Crystals of space group R3m that contain oxygen: computed formation energy and band gap

For 14 crystals of space group R3m that contain oxygen, the formation energy and band gap were calculated with LDA using GPAW 26.7.0, and the results are collected in the following table. Derived from the formula alone, the mean atomic mass is not a calculated result.

```
crystal    mean atomic mass (u)  formation energy (eV/atom)  band gap (eV)
HfSnO3                       69                     -2.8242          2.663
BaCaPt3O8                    69                     -1.6215          0.472
CuPdSeO                      66                     -0.2687          0.000
NiPdSeO                      65                     -0.4176          0.000
ZrTiPb2O6                    65                     -2.7107          2.514
HfGeO3                       60                     -2.7733          3.503
CaHfO2F2                     48                     -3.8532          5.397
BaTiO3                       47                     -3.4811          2.115
MgSn2O4                      47                     -1.9146          0.000
FeSbO3                       45                     -1.4143          0.000
Ga2O3                        37                     -2.0809          1.810
MgZnO2                       30                     -2.3025          1.744
Si3GeO8                      24                     -2.6624          4.605
NaCNO                        16                     -1.0625          4.302
```

Among these crystals, the highest formation energy belongs to CuPdSeO (-0.2687 eV/atom) and the lowest formation energy to CaHfO2F2 (-3.8532 eV/atom). A tendency can be seen for the formation energy to be lower in crystals whose band gap is larger. Compared with MgZnO2, NaCNO has the larger band gap (4.302 eV against 1.744 eV). Even so, its formation energy is higher: -1.0625 eV/atom against -2.3025 eV/atom. Averaged over the 3 crystals that contain hafnium, the formation energy is -3.1502 eV/atom. For the remaining crystals the mean is -1.8124 eV/atom.